**Lattice parameter b and mean nearest-neighbour distance for a set of crystals of space group Cmmm that contain boron**

I ran SevenNet-l3i5 calculations in SevenNet for 10 crystals of space group Cmmm that contain boron. The table gives the resulting lattice parameter b and mean nearest-neighbour distance for each of them.

```
crystal	b (Å)	mean nearest-neighbour distance (Å)
LuGaB4	9.305	1.9729
Mn2GaB2	10.987	2.0218
URuB4	9.398	1.9829
UReB4	9.342	1.9842
Cr2AlB2	11.057	2.0253
MnWMoB2	8.176	2.1557
Mn2AlB2	11.083	2.0088
FeWMoB2	8.102	2.1336
AlFe2B2	11.044	2.0116
Mn2InB2	12.617	2.1002
```

I find no clear connection between mean nearest-neighbour distance and lattice parameter b among these crystals.